# Computed bulk moduli across crystals of 5 elements

For 11 crystals of 5 elements, we calculated the bulk moduli with PET-OMat-S as implemented in UPET. The mean atomic mass follows from the formula alone and does not come from the calculations.

\begin{tabular}{lrr}
\hline
crystal & mean atomic mass (u) & bulk modulus (GPa) \\
\hline
AlIn5SbAs4P (Pm) & 87.8 & 48.87 \\
CaMgGaAgSe4 (I-4) & 69.7 & 42.29 \\
Al3In3SbAs2P3 (Pm) & 65.8 & 57.85 \\
TaNbVCN2 (Pm) & 60.8 & 264.10 \\
ZrHfTaNbO8 (Cmm2) & 56.0 & 203.26 \\
Al4NiCuRhRu (Pm) & 54.3 & 161.89 \\
Al3Ga2InAsP5 (Cm) & 47.1 & 72.10 \\
RbKLiInCl6 (F-43m) & 45.9 & 21.76 \\
MnAlCdAgO4 (I-4) & 45.8 & 103.59 \\
YSc2AlIn2N6 (Cm) & 43.3 & 125.52 \\
NaLiMgMn3O8 (R3m) & 24.8 & 95.43 \\
\hline
\end{tabular}

Of all crystals listed, TaNbVCN2 has the highest bulk modulus (264.10 GPa), while RbKLiInCl6 has the lowest bulk modulus (21.76 GPa). We find no clear link between the mean atomic mass and the bulk modulus in this set. For the 5 crystals that contain indium, the mean bulk modulus is 65.22 GPa. The remaining crystals average 145.09 GPa.